Density of states near the Fermi level and volume per atom in crystals that contain zinc

Here we compare density of states near the Fermi level and volume per atom for 8 crystals that contain zinc. The values come from calculations with PBE+D3(BJ), run in GPAW.

```
crystal   structure  DOS within 0.2 eV of the Fermi level (states/eV per atom)  volume per atom (Å³)
ZnSe2     CdI2 type                                                      0.659                 19.50
ZnCuCl4       P-4m2                                                      0.598                 23.31
Zn2SeS         R-3m                                                      0.208                 17.16
ZnCu2P2      I4/mmm                                                      0.311                 14.28
ZnSiCS          R3m                                                      0.217                 15.38
CsZn2Al2     I4/mmm                                                      0.665                 24.22
ZnCuS2        P-4m2                                                      0.645                 18.29
ZnAg         P4/mmm                                                      0.241                 15.26
```

Of all the crystals here, CsZn2Al2 has the largest volume per atom. Its value is 24.22 Å³. The smallest volume per atom is that of ZnCu2P2, 14.28 Å³. There is a tendency here. Crystals with a larger volume per atom mostly show a higher density of states near the Fermi level too. Zn2SeS goes against this. Its volume per atom is larger than that of ZnCu2P2, 17.16 Å³ against 14.28 Å³. Yet its density of states near the Fermi level is lower: 0.208 states/eV per atom against 0.311 states/eV per atom.